Computed lattice parameter a and shear modulus of crystals of space group P-43m

The values of lattice parameter a and shear modulus below were calculated, not measured. They cover 11 crystals of space group P-43m and were obtained with PBE+D3(BJ) in SIESTA 5.4.2.

```
crystal     a (Å)  shear modulus (GPa)
Al4SbAs3   5.8196                 37.6
Mg3Ag2S4   5.8585                 11.7
Ga4AsP3    5.5352                 46.9
CaZn3O4    4.7273                 18.9
Cd4S3O     5.6728                 11.8
Mg3Ag2Se4  6.1300                  4.2
Mg3Ag2Te4  6.5241                  8.6
Na2Cd3Te4  6.6743                  2.2
Zn3CdO4    4.6950                 30.1
Ga4As3P    5.6538                 45.3
Al4Sb3As   6.0582                 31.5
```

Of all entries, Ga4AsP3 has the highest shear modulus (46.9 GPa). Na2Cd3Te4 has the lowest (2.2 GPa). Crystals with a higher shear modulus mostly have a smaller lattice parameter a. One exception involves Al4SbAs3 and CaZn3O4. Of the two, Al4SbAs3 has the higher shear modulus, 37.6 GPa to 18.9 GPa. Its lattice parameter a, at 5.8196 Å, is larger than the 4.7273 Å of CaZn3O4. Averaged over the 4 crystals that contain arsenic, the shear modulus is 40.3 GPa. The remaining crystals give 12.5 GPa.